Worked example with crystals that contain lithium: minimum direct gap, effective hole mass and density

In this example, GPAW and rSCAN were used to calculate the minimum direct gap, effective hole mass and density for 12 crystals that contain lithium, and the results are collected in the table below.

| crystal | structure | minimum direct gap (eV) | hole mass (mₑ) | density (g/cm³) |
|---|---|---|---|---|
| LiBeSb | P4/nmm | 0.95 | 0.237 | 4.20 |
| Li3SbS4 | I-43m | 2.34 | 0.764 | 2.79 |
| CsLiSe | P4/nmm | 2.82 | 1.025 | 4.14 |
| Li3Sb | Fm-3m | 2.86 | 0.294 | 3.35 |
| Li3As | Fm-3m | 2.91 | 0.363 | 2.76 |
| Li2GeS3 | Cmc2_1 | 2.97 | 0.718 | 2.47 |
| LiGaS2 | I-42d | 3.54 | 0.625 | 2.90 |
| NaLiS | half-Heusler | 3.67 | 0.949 | 1.75 |
| Li3P | Fm-3m | 3.84 | 0.427 | 1.64 |
| Li2CN2 | I4/mmm | 4.02 | 1.142 | 1.53 |
| KLi7O4 | P-43m | 4.72 | 3.297 | 2.09 |
| LiCl | rock salt | 7.23 | 1.172 | 2.11 |

Among these crystals, LiBeSb has the highest density (4.20 g/cm³). The lowest value, 1.53 g/cm³, is found for Li2CN2. As a general pattern, the minimum direct gap tends to be smaller where the density is higher. Some crystals may not follow it.

Exceptions do occur, such as LiCl compared with Li3P. With 2.11 g/cm³ against 1.64 g/cm³, LiCl has the higher density, but its minimum direct gap (7.23 eV) is larger than that of Li3P (3.84 eV). A clear trend appears in Li3P 1.64 g/cm³, Li3As 2.76 g/cm³, Li3Sb 3.35 g/cm³. Going down the group for the one element that changes, the density goes up at every step.